Crystals of the Cu3Au type that contain lead: Poisson's ratio and bulk modulus

Here we collect the Poisson's ratio and bulk modulus of 10 crystals of the Cu3Au type that contain lead. The values come from calculations with PET-OMAD-S, run in UPET. The mean atomic mass is set by the formula of each crystal. The calculations do not affect it.

| crystal | Poisson's ratio | mean atomic mass (u) | bulk modulus (GPa) |
|---|---|---|---|
| Sn3Pb | 0.45 | 141 | 50.76 |
| YPb3 | 0.42 | 178 | 53.35 |
| AlPb3 | 0.41 | 162 | 43.26 |
| LaPb3 | 0.41 | 190 | 44.54 |
| SnPb3 | 0.40 | 185 | 42.95 |
| Pt3Pb | 0.38 | 198 | 185.93 |
| Pd3Pb | 0.34 | 132 | 142.58 |
| CaPb3 | 0.33 | 165 | 40.63 |
| Ni3Pb | 0.33 | 96 | 161.55 |
| SrPb3 | 0.31 | 177 | 37.13 |

Of all crystals here, Pt3Pb has the highest bulk modulus, with 185.93 GPa. At the other end is SrPb3, with 37.13 GPa. In this set, the bulk modulus does not follow the Poisson's ratio in any clear way.